## Gap between filled and empty levels, change in volume per atom and distance to the site's neighbours for a set of point defects in crystals that contain oxygen

This table gives the gap between filled and empty levels, change in volume per atom and distance to the site's neighbours of 12 point defects in crystals that contain oxygen. The figures were calculated, using PBEsol within VASP.

| crystal | crystal structure | defect | gap between filled and empty levels (eV) | change in volume (%) | mean distance to neighbours (Å) |
|---|---|---|---|---|---|
| Na3BiO4 | P2/c | Li-doped, cell of 32 atoms | 1.145 | -1.647 | 2.3603 |
| LaVO4 | P2_1/c | W-doped, cell of 24 atoms | 0.135 | 1.273 | 1.8299 |
| LiH2BrO | Cmcm | Se-doped, cell of 40 atoms | 0.000 | -0.079 | 2.2868 |
| SiO2 | C2 | F-doped, cell of 36 atoms | 0.918 | -1.662 | 1.8563 |
| TiO2 | Fd-3m | Ga-doped, cell of 24 atoms | 0.000 | 0.151 | 1.8229 |
| MgCr2O4 | spinel | 12.5% Mn | 0.202 | 0.423 | 2.0231 |
| SrHfO3 | I4/mcm | La-doped, cell of 30 atoms | 0.000 | 0.016 | 2.6817 |
| MgO | rock salt | Sb-doped, cell of 32 atoms | 0.000 | 6.651 | 2.3150 |
| LuScTi2O7 | C2 | 16.7% V | 0.193 | -0.485 | 1.8073 |
| LaAuO2 | P6_3/mmc | 25% Cd | 0.000 | -3.271 | 2.3544 |
| Na2SO4 | Fddd | Ag-doped, cell of 28 atoms | 3.445 | 0.701 | 2.4825 |
| La2O3 | Ia-3 | Y-doped, cell of 40 atoms | 3.361 | -1.184 | 2.3092 |

We find no clear pattern linking the change in volume per atom to the gap between filled and empty levels in this set.